This table contains 6 crystals of the Cu3Au type that contain mercury. Their elastic constant C11, bulk modulus and lattice parameter a were not taken from experiment but calculated with PET-OMAD-S in UPET. No calculation is required for the mean atomic mass, which is fixed by the formula.

| crystal | mean atomic mass (u) | C11 (GPa) | bulk modulus (GPa) | a (Å) |
|---|---|---|---|---|
| HgPd3 | 130.0 | 175.7 | 158.72 | 3.971 |
| Ti3Hg | 86.0 | 143.2 | 120.02 | 4.075 |
| Ag3Hg | 131.1 | 141.9 | 111.21 | 4.121 |
| ZrHg3 | 173.2 | 128.0 | 102.22 | 4.357 |
| Mg3Hg | 68.4 | 63.3 | 52.27 | 4.362 |
| LaHg3 | 185.2 | 57.4 | 48.01 | 4.675 |

Of all entries, HgPd3 has the highest elastic constant C11, at 175.7 GPa, and LaHg3 the lowest, at 57.4 GPa. When sorted by bulk modulus, the crystals appear in exactly the same order as when sorted by elastic constant C11, without exception.